**A look at mean nearest-neighbour distance and surface energy in films that contain cadmium**

For 12 films that contain cadmium, we calculated the mean nearest-neighbour distance and surface energy with PET-OMAD-S, using UPET, and gathered the results in the table.

\begin{tabular}{lrrrr}
\hline
crystal & crystal structure & film & mean nearest-neighbour distance (Å) & surface energy (J/m²) \\
\hline
MgCdSe2(11-20) & P3m1 & 10.7 Å & 2.5560 & 0.37 \\
CdTe(110) & zinc blende & 9.4 Å & 2.7673 & 0.25 \\
CdPbTeSe(11-20) & R3m & 8.5 Å & 2.7299 & 0.29 \\
ZnCdSe2(11-20) & P3m1 & 10.5 Å & 2.4606 & 0.28 \\
ZnCd2Te3(010) & Imm2 & 20.2 Å & 2.6864 & 0.27 \\
CdSnAs2(11-20) & R-3m & 7.9 Å & 2.6977 & 0.58 \\
CaCdPb(10-10) & P-62m & 13.3 Å & 3.0572 & 0.72 \\
CdHgTeS(11-20) & R3m & 6.7 Å & 2.5595 & 0.21 \\
CdSnTe2(11-20) & R-3m & 8.9 Å & 2.8532 & 0.29 \\
Na2CdSnTe4(100) & I-42m & 4.1 Å & 2.9251 & 0.17 \\
CaZnCd(010) & Ima2 & 8.0 Å & 2.7825 & 0.81 \\
Zn2CdSe3(11-20) & P3m1 & 4.0 Å & 2.4014 & 0.29 \\
\hline
\end{tabular}

In this set, the surface energy does not follow the mean nearest-neighbour distance in any obvious way.